## Calculated density and volume per atom for crystals of space group I4/mmm

The table lists the density and volume per atom of 11 crystals of space group I4/mmm, calculated with PBE in VASP. Mean atomic masses are taken from the formulae, not from the calculations.

```
crystal   density (g/cm³)  volume per atom (Å³)  mean atomic mass (u)
TiTl2               10.68                  23.7                 152.2
CsIr2               10.68                  26.8                 172.5
Sn2Pb                8.39                  29.3                 148.2
Cd2TeO               7.60                  20.1                  92.1
Mg2W                 6.93                  18.6                  77.5
Zr2VSe3              5.66                  23.0                  78.4
GaIn2As3             5.45                  26.6                  87.4
TiIn5                5.35                  32.2                 103.7
ZrGa2S2              5.17                  18.9                  59.0
Sn3Te2               4.93                  41.2                 122.3
Ga2SeS3              4.56                  19.1                  52.4
```

As a tendency, a higher mean atomic mass goes with a higher density. Sn3Te2 and Mg2W run against this: Sn3Te2 has the higher mean atomic mass (122.3 u against 77.5 u), yet its density is lower, 4.93 g/cm³ against 6.93 g/cm³. Volume per atom explains it: 41.2 Å³ for Sn3Te2 against 18.6 Å³ for Mg2W. As density is mean atomic mass divided by that volume, this outweighs the heavier atoms of Sn3Te2. Crystals that contain gallium (3 in the table) average 5.06 g/cm³ in density, and the rest 7.53 g/cm³.